Calculations with PBEsol in VASP 6.6.1 have now been completed for 12 films that contain platinum, and the table presents the resulting surface energy, density of states near the Fermi level and maximum atomic spin moment.

```
crystal          crystal structure    film  surface energy (J/m²)  DOS within 0.2 eV of the Fermi level (states/eV per atom)  max. spin moment of an atom (μB)
Ni5Pt(100)                    C2/m   6.1 Å                  2.444                                                       1.85                              0.76
Ni2Pt(110)                  I4/mmm   7.5 Å                  2.410                                                       1.71                              0.71
Ni3Pt2(001)                   C2/m   8.3 Å                  2.486                                                       1.66                              0.77
CoPt2Rh(010)                  C2/m   8.1 Å                  2.437                                                       1.65                              2.05
NiPt2(0001)              CdI2 type  12.9 Å                  1.394                                                       1.51                              0.90
CoNiPdPt(110)                 P4mm   7.5 Å                  2.319                                                       1.32                              2.01
CoPt(001)                     Pmma   4.6 Å                  2.052                                                       1.22                              2.03
CoCuPt2(110)                  Pmmm   4.3 Å                  1.947                                                       1.15                              2.04
MnFeNiPt(11-20)                R3m   6.7 Å                  2.252                                                       1.11                              3.89
Fe2CoPt(110)                  Pmmm   4.2 Å                  2.118                                                       0.95                              2.93
MnPt3(111)              Cu3Au type  20.1 Å                  1.988                                                       0.86                              3.90
MnFeCoPt(110)                 P4mm   4.0 Å                  2.225                                                       0.65                              3.69
```

Crystals with a larger maximum atomic spin moment tend to have a lower density of states near the Fermi level, although the relation is not strict. The comparison of CoPt2Rh(010) with CoNiPdPt(110) runs against this tendency. Although the maximum atomic spin moment of CoPt2Rh(010) is larger, at 2.05 μB compared with 2.01 μB, its density of states near the Fermi level of 1.65 states/eV per atom is higher than the 1.32 states/eV per atom of CoNiPdPt(110). Although the maximum atomic spin moment of CoPt2Rh(010) (2.05 μB) is close to that of CoCuPt2(110) (2.04 μB), their densities of states near the Fermi level differ markedly, at 1.65 states/eV per atom and 1.15 states/eV per atom.